For 10 crystals of space group R-3m that contain nitrogen, the band gaps given below were calculated at the LDA level using GPAW. Prior to these calculations, all structures were relaxed using PBE. The mean atomic mass is not a calculated result but follows directly from the chemical formula.

\begin{tabular}{lrr}
\hline
crystal & band gap (eV) & mean atomic mass (u) \\
\hline
ScAlN2 & 0.68 & 25.0 \\
Ti5SnN8 & 0.67 & 33.6 \\
ScGaN2 & 1.35 & 35.7 \\
ZrTiN2 & 0.00 & 41.8 \\
TiMoN2 & 0.00 & 43.0 \\
ScInN2 & 1.76 & 46.9 \\
ZrMoN2 & 0.00 & 53.8 \\
YInN2 & 1.43 & 57.9 \\
Hf5SnN8 & 1.32 & 80.2 \\
InBiN2 & 0.00 & 88.0 \\
\hline
\end{tabular}

No clear relation between mean atomic mass and band gap is evident in this table. The group series ScAlN2 0.68 eV, ScGaN2 1.35 eV, ScInN2 1.76 eV shows a steady increase in band gap from each member to the next.